Computed lattice parameter a and density of crystals of space group Pmm2 that contain nitrogen

The table lists the lattice parameter a and density of 13 crystals of space group Pmm2 that contain nitrogen, calculated with SevenNet-0 in SevenNet 0.13.0. We obtain the mean atomic mass from the formula, not from the calculations.

```
crystal    a (Å)  mean atomic mass (u)  density (g/cm³)
La2WMoN6    3.87                    64            7.344
In4AsN3     3.68                    72            6.363
In4SbN3     3.62                    78            6.521
YSc2InN4    3.31                    44            5.692
YScGaInN4   3.25                    47            6.284
Al7GaN8     3.12                    23            3.570
Zr2TaNbN4   3.11                    64            9.229
Hf2TaNbN4   3.08                    86           12.629
HfTiMo2N4   3.03                    59            9.374
Ti3TaN4     2.91                    48            7.764
TaW3N4      2.86                    99           15.607
HfMoN2      2.86                    76           11.549
TaV3N4      2.86                    49            8.485
```

The mean lattice parameter a is 3.46 Å for the 4 crystals that contain indium and 3.08 Å for all others. The density and the lattice parameter a largely move in opposite directions.

La2WMoN6 and Al7GaN8 go against this tendency: La2WMoN6 has the higher density (7.344 g/cm³ against 3.570 g/cm³), yet its lattice parameter a is larger (3.87 Å against 3.12 Å). The tendency fails again for Hf2TaNbN4 against TaV3N4. With 12.629 g/cm³, Hf2TaNbN4 has a higher density than TaV3N4 with 8.485 g/cm³, while its lattice parameter a, 3.08 Å, is larger than the 2.86 Å of TaV3N4.